## Calculated density, bulk modulus, lattice parameter a and minimum optical phonon frequency for crystals with the cubic perovskite structure

Using VASP and PBEsol, the density, bulk modulus, lattice parameter a and minimum optical phonon frequency were calculated for 12 crystals with the cubic perovskite structure. The results are tabulated below.

```
crystal,density (g/cm³),bulk modulus (GPa),a (Å),min. optical phonon at Γ (cm⁻¹)
BaGeO3,7.1,161.43,3.93,172.5
KMgF3,3.2,74.56,3.98,147.5
BaLiF3,5.4,79.69,3.95,128.7
BaWO3,9.4,208.57,4.02,122.2
SrWO3,8.5,211.86,3.97,94.8
LaGaO3,7.4,194.35,3.87,64.2
NaTaO3,6.8,207.50,3.95,-42.0
CaWO3,7.4,215.38,3.94,-73.8
NbSnO3,6.6,197.26,4.02,-79.3
RuPbO3,9.8,188.90,3.93,-84.7
GeSnO3,6.2,169.24,4.01,-240.5
ScAgO3,5.5,165.00,3.94,-286.6
```

In the sequence CaWO3 3.94 Å, SrWO3 3.97 Å, BaWO3 4.02 Å, where a single element descends its group, each step increases the lattice parameter a. The densities and lattice parameters a listed here do not follow each other in any evident way.

Negative entries in the phonon frequency table should be read as imaginary frequencies, and they indicate that the structure is not stable in this form.